Ionisation energy, mean nearest-neighbour distance, electron affinity and surface energy of films that contain antimony

For 10 films that contain antimony, the ionisation energy, mean nearest-neighbour distance, electron affinity and surface energy below were calculated with PBEsol in Quantum ESPRESSO 7.5.

```
crystal            crystal structure    film  ionisation energy (eV)  mean nearest-neighbour distance (Å)  electron affinity (eV)  surface energy (J/m²)
AlIn2Sb3(11-20)                 P3m1   6.8 Å                   4.727                                2.738                     4.6                  0.495
NaSbO3(100)                     Pnma   8.2 Å                   6.260                                2.011                     5.3                  1.231
Al3SbAs2(010)                   Imm2  18.6 Å                   4.867                                2.486                     4.4                  0.805
Sb4Te3Se3(010)                  C2/m   4.1 Å                   4.839                                2.641                     3.6                  0.237
GaInSbN(11-20)                  P3m1   7.7 Å                   4.554                                2.133                     4.4                  0.215
BaTaSbO6(11-20)                 P312   8.1 Å                   7.304                                2.006                     4.9                  1.011
Ba2AgSb(110)                 Heusler  11.6 Å                   2.854                                3.436                     2.7                  0.494
GaIn4SbAs4(11-20)                R3m   8.6 Å                   4.836                                2.588                     4.0                  0.530
SrSb2O6(10-11)                 P-31m  14.0 Å                   6.847                                2.041                     4.6                  0.891
GaInSbAs(11-20)                  R3m   6.5 Å                   4.769                                2.541                     4.6                  0.571
```

The largest electron affinity belongs to NaSbO3(100), the smallest to Ba2AgSb(110). Crystals with a larger electron affinity mostly have a higher surface energy. Compare AlIn2Sb3(11-20) and Al3SbAs2(010): the electron affinity is 4.6 eV against 4.4 eV, the surface energy 0.495 J/m² against 0.805 J/m², so AlIn2Sb3(11-20) combines a larger electron affinity with a surface energy that is lower. Averaged over the 3 crystals that contain oxygen, the electron affinity is 4.9 eV. The remaining crystals average 4.0 eV.